The data set covers 13 crystals of space group R3 that contain oxygen. Their lattice parameter c, Debye temperature and shear modulus are computed values, from PBE calculations run in Quantum ESPRESSO 7.5.

```json
[
  {"crystal": "Sc2AlInO6", "c (Å)": 14.155, "elastic Debye temperature (K)": 596.2, "shear modulus (GPa)": 78},
  {"crystal": "TiCd2SnO6", "c (Å)": 15.121, "elastic Debye temperature (K)": 371.4, "shear modulus (GPa)": 42},
  {"crystal": "ScGa2InO6", "c (Å)": 13.992, "elastic Debye temperature (K)": 511.9, "shear modulus (GPa)": 69},
  {"crystal": "ScIn3O6", "c (Å)": 14.693, "elastic Debye temperature (K)": 452.3, "shear modulus (GPa)": 63},
  {"crystal": "NaLiMgC2O6", "c (Å)": 17.113, "elastic Debye temperature (K)": 519.9, "shear modulus (GPa)": 29},
  {"crystal": "LaScAlBiO6", "c (Å)": 13.930, "elastic Debye temperature (K)": 399.2, "shear modulus (GPa)": 52},
  {"crystal": "ScGa3O6", "c (Å)": 13.831, "elastic Debye temperature (K)": 572.9, "shear modulus (GPa)": 78},
  {"crystal": "ScGaIn2O6", "c (Å)": 14.404, "elastic Debye temperature (K)": 480.2, "shear modulus (GPa)": 66},
  {"crystal": "Mg2TiSnO6", "c (Å)": 14.152, "elastic Debye temperature (K)": 595.8, "shear modulus (GPa)": 75},
  {"crystal": "ScAl2BiO6", "c (Å)": 13.393, "elastic Debye temperature (K)": 563.9, "shear modulus (GPa)": 88},
  {"crystal": "ZrHfCd2O6", "c (Å)": 14.862, "elastic Debye temperature (K)": 327.3, "shear modulus (GPa)": 39},
  {"crystal": "Al2GaInO6", "c (Å)": 13.724, "elastic Debye temperature (K)": 638.8, "shear modulus (GPa)": 95},
  {"crystal": "Li2TaSbO6", "c (Å)": 13.823, "elastic Debye temperature (K)": 591.5, "shear modulus (GPa)": 100}
]
```

In most cases, the entries with a higher shear modulus are those with a smaller lattice parameter c. One counter-example is Sc2AlInO6, whose shear modulus of 78 GPa is higher than the 52 GPa of LaScAlBiO6. Even so, its lattice parameter c is larger, at 14.155 Å compared with 13.930 Å. Li2TaSbO6 has the highest shear modulus of all entries, at 100 GPa. At the other end is NaLiMgC2O6, with 29 GPa. Calculations of this kind cannot tell whether every crystal listed here can be made. Some are known only as theoretical structures.